Computed volume per atom and density of crystals that contain iridium

Listed are 7 crystals that contain iridium with their volume per atom and density, as calculated in SIESTA with PW91.

| crystal | structure | volume per atom (Å³) | density (g/cm³) |
|---|---|---|---|
| PdIr | P4/mmm | 14.7 | 16.8 |
| IrTe2 | C2/m | 25.0 | 9.9 |
| AlIr | CsCl type | 13.8 | 13.2 |
| SrIr2 | cubic Laves | 19.5 | 13.4 |
| IrWO4 | Cmmm | 11.3 | 10.8 |
| Nb2PtIrMo4 | Pm | 16.3 | 12.2 |
| CoNi2IrSi4 | Pm | 12.9 | 7.7 |

Of the crystals listed, IrTe2 had the largest volume per atom, 25.0 Å³, and IrWO4 the smallest volume per atom, 11.3 Å³. The data gave no sign of a clear link between density and volume per atom. Density is the mean atomic mass divided by the volume per atom. With the mass in u and the volume in Å³, the quotient times 1.6605 gives g/cm³. AlIr and SrIr2 had nearly the same density (13.2 g/cm³ and 13.4 g/cm³) but clearly different volume per atom: 13.8 Å³ against 19.5 Å³.